Comparison of minimum direct gap, maximum zone-centre phonon frequency without LO shift, minimum optical phonon frequency and density across crystals that contain nitrogen

Listed below are 16 crystals that contain nitrogen with their minimum direct gap, maximum zone-centre phonon frequency without LO shift, minimum optical phonon frequency and density. All values were computed with PBE using the unnamed code.

```
crystal,structure,minimum direct gap (eV),"max. phonon at Γ, no LO shift (cm⁻¹)",min. optical phonon at Γ (cm⁻¹),density (g/cm³)
SiPb2N2Cl2,C2/m,2.576,1044,-193,5.571
YSc4AlN6,C2/m,0.699,673,-55,4.520
Sn3N4,P31c,0.167,728,65,5.615
YInB2N4,Cm,0.706,1243,69,4.547
HfSi4GeN8,Pm,2.832,1043,74,4.705
Sc2GaInN4,P3m1,1.341,638,74,4.825
Y3InN4,R-3m,1.496,553,81,6.351
ScAl2InN4,P3m1,1.619,736,85,4.333
AlGaInN3,Cm,0.955,714,88,5.512
YAlInN3,P3m1,1.865,612,101,6.242
ScAlIn2N4,Cm,1.140,630,103,5.215
Sc3AlGa2N6,Cm,2.430,723,112,4.183
AlGa4N5,I-4m2,1.930,741,127,5.412
GaN,wurtzite,1.710,656,136,5.912
Sc2AlInN4,Cm,1.606,630,144,5.357
ScN,P6_3/mmc,1.174,496,224,3.621
```

The density and the maximum zone-centre phonon frequency without LO shift show no evident connection here. In the table below, a negative frequency stands for an imaginary one. Any such mode shows that the structure, as given, is not stable.